Calculations with r2SCAN, run in the unnamed code, provide the formation energy, Young's modulus and mean nearest-neighbour distance of the 11 crystals that contain gallium below.

```
crystal,formation energy (eV/atom),Young's modulus (GPa),mean nearest-neighbour distance (Å)
AlGa3Bi3P (Pmm2),-0.0893,72.99,2.6243
LiGa2Rh (Heusler),-0.5786,111.64,2.6012
Ga3InSb2As2 (Fmm2),-0.2960,86.38,2.5505
Ga4Sb3P (P-43m),-0.2546,94.91,2.5117
Al2GaBiAs2 (P3m1),-0.2960,88.99,2.5034
AlGaIn2AsP3 (Cm),-0.4753,103.60,2.4401
AlGaInP3 (P3m1),-0.5180,115.53,2.3919
Ba2GaOsO6 (Fm-3m),-2.2484,230.31,2.1568
GaAgO2 (R-3m),-1.4235,132.35,2.0204
GaInO3 (R3c),-1.9258,213.47,1.9737
ScGa11Ge6O30 (P1),-2.0319,182.27,1.8173
```

As a rule, the formation energy is lower where the Young's modulus is higher, with some exceptions. One exception involves Ga4Sb3P and Ga3InSb2As2. The Young's modulus of Ga4Sb3P (94.91 GPa) exceeds that of Ga3InSb2As2 (86.38 GPa), while its formation energy (-0.2546 eV/atom) is higher than that of Ga3InSb2As2 (-0.2960 eV/atom).

No crystal here exceeds Ba2GaOsO6 in Young's modulus (230.31 GPa), and none falls below AlGa3Bi3P (72.99 GPa). Among the crystals that contain oxygen, 4 in number, the Young's modulus averages 189.60 GPa. Among the rest it averages 96.29 GPa. These calculations say nothing about whether every crystal listed here can be made, and some are known only on paper.